For 11 point defects in crystals that contain niobium I computed the density of states near the Fermi level, change in volume per atom and distance to the site's neighbours with PBE in the unnamed code. The table gives the results.

```
crystal   crystal structure                                            defect  DOS within 0.4 eV of the Fermi level (states/eV per atom)  change in volume (%)  mean distance to neighbours (Å)
Ta2NbN3                 P-6                                          8.33% Bi                                                       0.15                   1.8                             2.29
NbN                 WC type  3.7% C, −0.5% biaxial strain in the (0001) plane                                                       0.16                   0.0                             2.23
NbMoN2                 Pmm2                                             25% C                                                       0.26                   0.8                             2.21
TiNbAl6                Cmmm                                          16.7% Sn                                                       0.28                   5.3                             2.89
Hf5NbCN5               P3m1                        Zr-doped, cell of 36 atoms                                                       0.30                   0.2                             2.31
Ta3Nb2C5               R-3m                                          11.1% Hf                                                       0.33                   0.7                             2.27
ZrHfNbN3               Imm2                                          11.1% Ta                                                       0.35                   0.0                             2.23
NbMo2CN2               P3m1                         P-doped, cell of 24 atoms                                                       0.35                   3.5                             2.34
TaNbN2                 Imm2                                             25% B                                                       0.56                   3.9                             2.27
TaNbCN                 Pmm2                         B-doped, cell of 32 atoms                                                       0.57                   0.7                             2.28
NbVW2                  P2/m                                            25% Re                                                       0.64                  -1.1                             2.73
```

- The distance to the site's neighbours ranges from 2.21 Å for NbMoN2 with 25% C to 2.89 Å for TiNbAl6 with 16.7% Sn.
- In this table I see no clear relation between the density of states near the Fermi level and the distance to the site's neighbours.
- Split by whether they contain nitrogen, the crystals give mean distances to the site's neighbours of 2.27 Å (the 8 that do) and 2.63 Å (the rest).